## Calculated distance to the site's neighbours, change in volume per atom and substitution energy for point defects in crystals that contain strontium

Below are 7 point defects in crystals that contain strontium. For each, the distance to the site's neighbours, change in volume per atom and substitution energy are given. The values come from SevenNet-l3i5 calculations in SevenNet 0.13.0.

```
crystal    crystal structure                      defect  mean distance to neighbours (Å)  change in volume (%)  substitution energy (eV)
SrZrPI                   R3m  Ca-doped, cell of 28 atoms                             2.80                 -0.82                    -0.002
SrGePbO4          P2_12_12_1   N-doped, cell of 28 atoms                             1.85                 -0.12                     4.649
SrPd3O4                Pm-3n   F-doped, cell of 32 atoms                             2.23                  1.00                    -0.735
SrCaIr3O8                R3m   N-doped, cell of 26 atoms                             1.86                 -0.10                     2.971
SrF2                fluorite   Y-doped, cell of 24 atoms                             2.36                 -2.58                     1.297
SrCu2S2               I4/mmm   N-doped, cell of 25 atoms                             2.04                 -1.38                     2.572
SrGa2                 P6/mmm   K-doped, cell of 24 atoms                             3.54                  1.12                     1.253
```

In most cases a larger distance to the site's neighbours goes with a lower substitution energy. This is a tendency, not a law. Compare K-doped SrGa2 and F-doped SrPd3O4. The distance to the site's neighbours of K-doped SrGa2 is larger: 3.54 Å against 2.23 Å. But its substitution energy is higher: 1.253 eV against -0.735 eV. The mean distance to the site's neighbours is 1.98 Å for the 3 crystals that contain oxygen, and 2.69 Å for the rest.

We treat neutral defects only. The reference for exchanged atoms is the pure elements.